**Maximum atomic spin moment and gap between filled and empty levels for a set of point defects in crystals that contain manganese**

For 14 point defects in crystals that contain manganese, the maximum atomic spin moment and gap between filled and empty levels were calculated with r2SCAN, using VASP, and the results are collected in the following table. The crystal structures had been relaxed with PBE before these calculations were made.

```
crystal    crystal structure                                              defect  max. spin moment of an atom (μB)  gap between filled and empty levels (eV)
LiNbMnO4              P4_322                           F-doped, cell of 28 atoms                             4.477                                     0.000
CsMnI3              P6_3/mmc                        Mn vacancy, cell of 29 atoms                             4.443                                     0.202
Li2V3MnO8                R3m  O vacancy (next to 1 Mn and 3 V), cell of 27 atoms                             4.345                                     0.135
ZrMnO3                   R3c                          Ga-doped, cell of 40 atoms                             4.463                                     0.055
MgMn3F8                 Immm                    O interstitial, cell of 25 atoms                             4.621                                     0.206
MnSe                    R-3m                          Fe-doped, cell of 28 atoms                             4.345                                     0.000
MnCr2O4               spinel                 Cr-on-Mn antisite, cell of 28 atoms                             4.396                                     0.000
TiMnO3                   R3c                 Mn-on-Ti antisite, cell of 40 atoms                             4.418                                     0.430
MnS                     R-3m                          Cd-doped, cell of 28 atoms                             4.348                                     1.660
MnSnO3                   R-3                   Mn interstitial, cell of 41 atoms                             4.505                                     0.000
NaMnO2                  C2/m                          Pt-doped, cell of 32 atoms                             3.643                                     0.380
MnNiO3                   R-3                                              25% Mg                             3.063                                     0.000
Mn3O4               I4_1/amd                          Cu-doped, cell of 28 atoms                             4.386                                     0.000
MnAs2O6                P-31m                   Mn interstitial, cell of 28 atoms                             4.539                                     0.333
```

Averaged over the 10 crystals that contain oxygen, the gap between filled and empty levels comes to 0.133 eV, against 0.517 eV for the crystals that do not. No clear relation between the gap between filled and empty levels and the maximum atomic spin moment can be seen in this table.